The table below holds calculated values of band gap, formation energy and effective electron mass for 12 crystals of space group I-42d. All of them come from PBEsol runs in GPAW.

\begin{tabular}{lrrr}
\hline
crystal & band gap (eV) & formation energy (eV/atom) & electron mass (mₑ) \\
\hline
SnO2 & 2.373 & -1.340 & 0.499 \\
BaGeH2O4 & 4.324 & -1.895 & 0.421 \\
Mg2SiO4 & 4.597 & -2.799 & 0.396 \\
ZnGeP2 & 1.072 & -0.214 & 0.351 \\
KGaS2 & 2.504 & -1.024 & 0.349 \\
ZnSiP2 & 1.162 & -0.319 & 0.341 \\
RbInS2 & 1.850 & -0.940 & 0.314 \\
KInSe2 & 1.333 & -0.852 & 0.245 \\
LiInTe2 & 1.479 & -0.576 & 0.194 \\
AlAgTe2 & 1.085 & -0.295 & 0.102 \\
ZnSnP2 & 0.811 & -0.193 & 0.068 \\
Ga2SiSe & 0.920 & -0.215 & 0.066 \\
\hline
\end{tabular}

Of all entries, Mg2SiO4 reaches the largest band gap (4.597 eV), while ZnSnP2 stays at the smallest (0.811 eV). Crystals with a higher formation energy mostly have a smaller band gap. ZnGeP2 and Ga2SiSe go against this tendency: ZnGeP2 has the higher formation energy (-0.214 eV/atom against -0.215 eV/atom), yet its band gap is larger (1.072 eV against 0.920 eV).

As is usual for PBEsol, the calculated band gaps are likely smaller than the measured ones.